## Computed density and Young's modulus for crystals of space group Pc

For 11 crystals of space group Pc, the table gives the density and Young's modulus, all calculated in UPET at the PET-OMAD-S level.

```
crystal,density (g/cm³),Young's modulus (GPa)
Mg2SiGeN4,3.80,232.6
GeSeS,4.05,30.6
MgCdSeS,4.07,40.7
ZnSe2C2,5.44,100.4
SrCaZnWO6,6.54,153.3
WMoO4,8.67,299.6
Hf5Ti5Nb2,9.67,59.9
Os2P2NCl,9.91,306.0
HfWO4,10.95,237.2
TaNbN2,11.74,480.8
Ta2AsP,11.94,255.0
```

In most cases, the crystals with a higher density also show a higher Young's modulus. Not every pair fits. The density of Hf5Ti5Nb2 is higher than that of Mg2SiGeN4 (9.67 g/cm³ against 3.80 g/cm³), and still the Young's modulus of Hf5Ti5Nb2 is lower (59.9 GPa against 232.6 GPa). The mean density is 4.52 g/cm³ across the 3 crystals that contain selenium, compared with 9.15 g/cm³ across the others. Although the density of TaNbN2 (11.74 g/cm³) is close to that of Ta2AsP (11.94 g/cm³), the Young's modulus is quite different: 480.8 GPa for TaNbN2 and 255.0 GPa for Ta2AsP. Among these, Ta2AsP has the highest density (11.94 g/cm³) and Mg2SiGeN4 has the lowest density (3.80 g/cm³). Not all of these crystals are necessarily possible to make. Calculations of this kind can't tell, and some of them exist only on paper.